I calculated the linear thermal expansion coefficient at 300 K and Debye temperature for 11 crystals that contain nitrogen with PET-OMAD-S, using UPET 0.3.1, and put the results in the table below.

\begin{tabular}{lrrr}
\hline
crystal & structure & linear thermal expansion at 300 K (×10⁻⁶/K) & elastic Debye temperature (K) \\
\hline
SrCa3Br2N2 & Pm & 17 & 360.8 \\
Ca3TlN & Pm-3m & 12 & 288.6 \\
Zr2TiN3 & I4/mmm & 8 & 668.0 \\
Ga3P2N & P3m1 & 7 & 418.4 \\
TaN & I4\_1md & 6 & 535.6 \\
Al2PN & P3m1 & 5 & 548.6 \\
ScGaN2 & P3m1 & 4 & 509.2 \\
Al3P2N & Cmc2\_1 & 3 & 585.2 \\
GaAl3N4 & Pm & 3 & 785.3 \\
TiAlN2 & P-4m2 & 3 & 682.2 \\
AlB3N4 & P-43m & 3 & 1401.5 \\
\hline
\end{tabular}

The Debye temperature and the linear thermal expansion coefficient at 300 K tend to move in opposite directions here. Where the Debye temperature is higher, the linear thermal expansion coefficient at 300 K is usually smaller. It doesn't hold for Zr2TiN3 and ScGaN2. With 668.0 K against 509.2 K, Zr2TiN3 has the higher Debye temperature of the two, yet its linear thermal expansion coefficient at 300 K (8 ×10⁻⁶/K) is larger than that of ScGaN2 (4 ×10⁻⁶/K). Split the table by whether the crystals contain aluminium: the 5 that do average 3 ×10⁻⁶/K in linear thermal expansion coefficient at 300 K, the others 9 ×10⁻⁶/K.